This table collects calculated density, formation energy and volume per atom for 9 crystals of two elements. The calculations were carried out in UPET 0.3.1 with PET-OMat-S. It should be said that the mean atomic mass is taken from the formula and is not an output of the calculations.

```
crystal           mean atomic mass (u)  density (g/cm³)  formation energy (eV/atom)  volume per atom (Å³)
Fe2Ni (I4/mmm)                      57              8.3                      -0.017                  11.4
CrSi2 (P6_422)                      36              5.0                      -0.336                  11.9
AlCu2 (P4/nmm)                      51              6.3                      -0.064                  13.6
Al3Co (R-3m)                        35              4.0                      -0.170                  14.4
NbP (Cmcm)                          62              6.6                      -0.754                  15.5
TiGa (P4/mmm)                       59              6.2                      -0.475                  15.8
ZnAl (CsCl type)                    46              4.7                       0.117                  16.2
Al11Ga (Amm2)                       31              3.1                       0.021                  16.6
K4Sb3 (Cmcm)                        75              3.0                      -0.417                  41.3
```

Crystals whose density is higher mostly turn out to have a smaller volume per atom. NbP goes against this. Its density is higher than that of CrSi2 (6.6 g/cm³ against 5.0 g/cm³), yet its volume per atom is larger (15.5 Å³ against 11.9 Å³).

The higher density of NbP compared with CrSi2, despite its larger volume per atom, is explained by its heavier atoms: the mean atomic mass is 62 u for NbP and 36 u for CrSi2. Since density is mean atomic mass over volume per atom, the heavier atoms more than make up for the extra space. K4Sb3 comes out with the largest volume per atom in the table, 41.3 Å³, whilst Fe2Ni has the smallest volume per atom, 11.4 Å³.